**Mean nearest-neighbour distance and density of crystals that contain niobium: Calculated Values**

The mean nearest-neighbour distance and density of 9 crystals that contain niobium were computed in GPAW at the PBEsol level and are listed here. No calculation enters the mean atomic mass, which the formula alone fixes.

| crystal | structure | mean nearest-neighbour distance (Å) | density (g/cm³) | mean atomic mass (u) |
|---|---|---|---|---|
| NbAlO4 | C2/m | 1.8590 | 4.3 | 30.6 |
| NaNbO3 | R-3 | 1.9761 | 4.3 | 32.8 |
| Zr2HfNbO8 | P-4m2 | 2.0614 | 7.5 | 48.5 |
| TiNbC | R3m | 2.1202 | 6.3 | 50.9 |
| NbCrGe | P3m1 | 2.5269 | 7.8 | 72.5 |
| MgNb3 | Pm-3n | 2.6892 | 7.1 | 75.8 |
| Li2NbBiSe6 | R-3 | 2.5972 | 5.9 | 79.0 |
| TaNbP2 | Cm | 2.5211 | 9.0 | 84.0 |
| Nb3Au | Pm-3n | 2.6631 | 11.4 | 118.9 |

The mean nearest-neighbour distance ranges from 1.8590 Å for NbAlO4 to 2.6892 Å for MgNb3. Crystals with a larger mean nearest-neighbour distance mostly have a higher mean atomic mass as well.

Compare MgNb3 with TaNbP2: the mean nearest-neighbour distance is 2.6892 Å against 2.5211 Å, while the mean atomic mass is 75.8 u against 84.0 u, so MgNb3 has the lower mean atomic mass despite the larger mean nearest-neighbour distance. The mean nearest-neighbour distance barely differs between MgNb3 (2.6892 Å) and Nb3Au (2.6631 Å), while the mean atomic mass does: 75.8 u against 118.9 u.